Record of formation energy and lattice parameter a for crystals with the cubic perovskite structure

Below: formation energy and lattice parameter a for 14 crystals with the cubic perovskite structure, as calculated with PET-MAD-S 1.6 in UPET 0.3.1. Mean atomic masses were taken from the formulas, not from the calculations.

| crystal | mean atomic mass (u) | formation energy (eV/atom) | a (Å) |
|---|---|---|---|
| ZnAgF3 | 46 | −2.0200 | 3.98 |
| MgHgF3 | 56 | −2.6496 | 3.99 |
| KZnF3 | 32 | −2.8618 | 4.04 |
| RbHgH3 | 58 | 0.0368 | 4.13 |
| CsZnF3 | 51 | −2.7742 | 4.21 |
| KPtF3 | 58 | −1.7880 | 4.32 |
| CsCdF3 | 60 | −2.7510 | 4.47 |
| CsCaF3 | 46 | −3.7691 | 4.52 |
| CsHgF3 | 78 | −2.2258 | 4.59 |
| CsCdCl3 | 70 | −1.8013 | 5.25 |
| KHgCl3 | 69 | −1.3356 | 5.27 |
| CsSnBr3 | 98 | −1.4787 | 5.82 |
| KGeI3 | 98 | −0.9565 | 5.89 |
| RbPbI3 | 135 | −1.2436 | 6.32 |

- The table showed a tendency for the formation energy to be higher in crystals whose mean atomic mass was higher.
- Against this tendency, the formation energy of CsHgF3 (−2.2258 eV/atom) was lower than that of RbHgH3 (0.0368 eV/atom), even though CsHgF3 had the higher mean atomic mass (78 u against 58 u).
- The comparison of CsCdF3 with ZnAgF3 likewise gave an exception. With 60 u, CsCdF3 had the higher mean atomic mass (46 u for ZnAgF3), but its formation energy (−2.7510 eV/atom) was lower than that of ZnAgF3 (−2.0200 eV/atom).
- The highest formation energy in the table was found for RbHgH3, at 0.0368 eV/atom. The lowest formation energy was that of CsCaF3, at −3.7691 eV/atom.